Maximum zone-centre phonon frequency without LO shift, volume per atom, formation energy and minimum optical phonon frequency in crystals of three elements

The following table gives maximum zone-centre phonon frequency without LO shift, volume per atom, formation energy and minimum optical phonon frequency for 20 crystals of three elements. Each value is a calculated one. The method is PET-MAD-S 1.6, and the program is UPET 0.3.1.

```
crystal	structure	max. phonon at Γ, no LO shift (cm⁻¹)	volume per atom (Å³)	formation energy (eV/atom)	min. optical phonon at Γ (cm⁻¹)
TiWN	P31m	637.53	12.021	-0.946	98.5
Sn2Sb2Se5	Cm	177.25	29.102	-0.306	-86.9
NaScAl4	Pm	331.02	19.373	-0.017	78.7
RuMoN2	R-3m	731.13	9.833	0.241	-245.1
LiSn2As2	R-3m	230.62	23.542	-0.275	36.5
AgAu2Sn	F-43m	113.66	19.199	0.066	71.0
Nb2AlC	P6_3/mmc	615.49	14.545	-0.620	86.5
InAu4Ge	P-6m2	146.96	18.650	0.070	-38.5
SrCaH4	Pmc2_1	1140.96	13.300	-0.629	99.9
GaIn6As7	R3m	252.15	27.629	-0.376	24.4
Li2BC2	I4/mmm	1569.30	9.955	0.700	245.7
Hf4CN2	I-4m2	567.94	13.512	-1.484	127.2
V3WC4	P-3m1	710.47	9.524	-0.278	117.5
Si3Ge9Sn4	P3m1	444.15	25.324	0.097	24.2
CdPbAs2	P-4m2	197.72	29.914	-0.055	36.6
Hf3SiSe8	C2/m	303.71	24.075	-1.061	-103.6
PdPtBr8	Imm2	251.69	27.491	-0.375	22.5
RbTlTe	Pnma	117.32	42.390	-0.845	17.2
TiWC2	Pmm2	624.12	10.537	-0.357	189.3
K6NCl3	Fm-3m	345.93	35.418	-1.083	-78.9
```

There is an inverse trend between the volume per atom and the maximum zone-centre phonon frequency without LO shift. Crystals with a larger volume per atom mostly show a lower maximum zone-centre phonon frequency without LO shift. An exception is K6NCl3. Its volume per atom of 35.418 Å³ is larger than the 19.199 Å³ of AgAu2Sn. Its maximum zone-centre phonon frequency without LO shift of 345.93 cm⁻¹ is higher than the 113.66 cm⁻¹ of AgAu2Sn. Among these crystals, 5 contain carbon. Their mean volume per atom is 11.615 Å³. For the rest it is 23.817 Å³.

Negative values in the phonon table mark imaginary frequencies. Where they occur, the structure is not stable in this form.